Crystals of space group Pmmm that contain germanium, calculated mean nearest-neighbour distance and density of states near the Fermi level

GPAW calculations with PBEsol provided the mean nearest-neighbour distance and density of states near the Fermi level of the 17 crystals of space group Pmmm that contain germanium in the table.

| crystal | mean nearest-neighbour distance (Å) | DOS within 0.2 eV of the Fermi level (states/eV per atom) |
|---|---|---|
| HfTiSiGe | 2.63 | 0.534 |
| ZrTaGe2 | 2.69 | 0.506 |
| Ti3NbGe4 | 2.61 | 0.589 |
| TiNbSiGe | 2.58 | 0.557 |
| Hf2TaNbGe4 | 2.66 | 0.469 |
| Na6GeTe | 2.92 | 0.276 |
| CoNiSiGe | 2.46 | 0.583 |
| TiVGe2 | 2.56 | 0.715 |
| Ti2SiGe | 2.62 | 0.582 |
| CdGeH3F3 | 1.82 | 0.100 |
| ZnGeB4 | 1.99 | 0.218 |
| Ge3SnS4 | 2.68 | 0.040 |
| Ta4Si3Ge | 2.58 | 0.418 |
| ZrHfSiGe | 2.73 | 0.430 |
| ZrTiSiGe | 2.69 | 0.525 |
| Ti3NbSi2Ge2 | 2.60 | 0.612 |
| Ti2V2Si3Ge | 2.53 | 0.651 |

The values show no systematic dependence of the mean nearest-neighbour distance on the density of states near the Fermi level. The 8 crystals in the table that contain titanium differ in mean density of states near the Fermi level from the others: 0.596 states/eV per atom compared with 0.338 states/eV per atom. The density of states near the Fermi level ranges from 0.040 states/eV per atom for Ge3SnS4 to 0.715 states/eV per atom for TiVGe2. Such results leave open whether every crystal listed can be synthesized. Several are hypothetical structures.